## Films with (11-20) faces that contain carbon: calculated ionisation energy and mean nearest-neighbour distance

The table below collects the calculated ionisation energy and mean nearest-neighbour distance of 16 films with (11-20) faces that contain carbon, obtained with PBE in VASP.

```
crystal           crystal structure   film  ionisation energy (eV)  mean nearest-neighbour distance (Å)
CaCN2(11-20)                   R-3m  3.7 Å                   5.415                                 1.50
BaCO3(11-20)                    R3m  5.4 Å                   5.254                                 1.58
In2CS(11-20)                    R3m  3.8 Å                   5.183                                 2.23
In2CO(11-20)                   P3m1  3.7 Å                   5.136                                 2.11
Al2CO(11-20)                  P-6m2  8.7 Å                   5.103                                 1.95
SiC3(11-20)                     R3m  5.7 Å                   5.078                                 1.52
SiSnC2(11-20)                  P3m1  6.7 Å                   5.064                                 1.94
Al4C3(11-20)                   R-3m  5.0 Å                   4.640                                 1.96
In2TeC(11-20)                   R3m  6.0 Å                   4.635                                 2.36
Si3GeSnC3(11-20)               P3m1  6.8 Å                   4.558                                 1.94
LiBC(11-20)                P6_3/mmc  6.9 Å                   4.483                                 1.73
VAlC2(11-20)                   P3m1  8.5 Å                   4.199                                 1.89
TiSiC2(11-20)                   R3m  4.8 Å                   4.148                                 1.88
HfSiC2(11-20)                P6_3mc  8.3 Å                   3.819                                 1.93
SiPbC2(11-20)                P6_3mc  6.8 Å                   3.686                                 1.82
Cs2PtC2(11-20)                P-3m1  8.6 Å                   2.074                                 2.17
```

Across the table, the ionisation energy is highest for CaCN2(11-20) (5.415 eV) and lowest for Cs2PtC2(11-20) (2.074 eV). No clear connection between the ionisation energy and the mean nearest-neighbour distance appears in these data. For SiC3(11-20) and SiSnC2(11-20), the ionisation energy is close (5.078 eV and 5.064 eV), whereas the mean nearest-neighbour distance is not (1.52 Å and 1.94 Å).